The table lists the density of states near the Fermi level, Fermi velocity and maximum atomic spin moment of 7 crystals of space group P-6m2. All values were calculated with r2SCAN in GPAW 26.7.0. The geometries used here come from an earlier relaxation with PBE.

```
crystal,DOS within 0.2 eV of the Fermi level (states/eV per atom),mean Fermi velocity (×10⁵ m/s),max. spin moment of an atom (μB)
Fe3Pd,1.04,2.661,2.99
Co3Pd,0.80,3.536,2.01
Co2CuRu,0.92,2.839,1.79
RuBC,0.45,5.142,1.35
NiCuIr2,0.91,3.309,1.04
NiCuPt2,0.91,3.839,0.99
Ni3Pd,1.75,2.147,0.92
```

The maximum atomic spin moment and the density of states near the Fermi level show no clear relation in this table. The maximum atomic spin moment ranges from 0.92 μB for Ni3Pd to 2.99 μB for Fe3Pd.